Crystals that contain lead: band gap and net spin moment per atom

Calculations with PBE+U in VASP gave the band gap and net spin moment per atom shown here. The table contains 7 crystals that contain lead. These calculations start from structures relaxed with PBEsol.

\begin{tabular}{lrr}
\hline
crystal & band gap (eV) & net moment per atom (μB) \\
\hline
Ti2MnPbO6 (P4/mmm) & 2.28 & 0.500 \\
ZnCoPb2O4 (P4/mmm) & 0.00 & 0.342 \\
V3PbO8 (Cmmm) & 0.00 & 0.244 \\
NiPbBi2O6 (R3) & 1.61 & 0.200 \\
CuPb2H4Br2O4 (P4mm) & 1.64 & 0.077 \\
CuPb2H4Cl2O4 (P4mm) & 1.80 & 0.077 \\
CuPb2H4BrClO4 (P4mm) & 1.58 & 0.077 \\
\hline
\end{tabular}

Knowing the net spin moment per atom of a crystal here gives no clear hint about its band gap.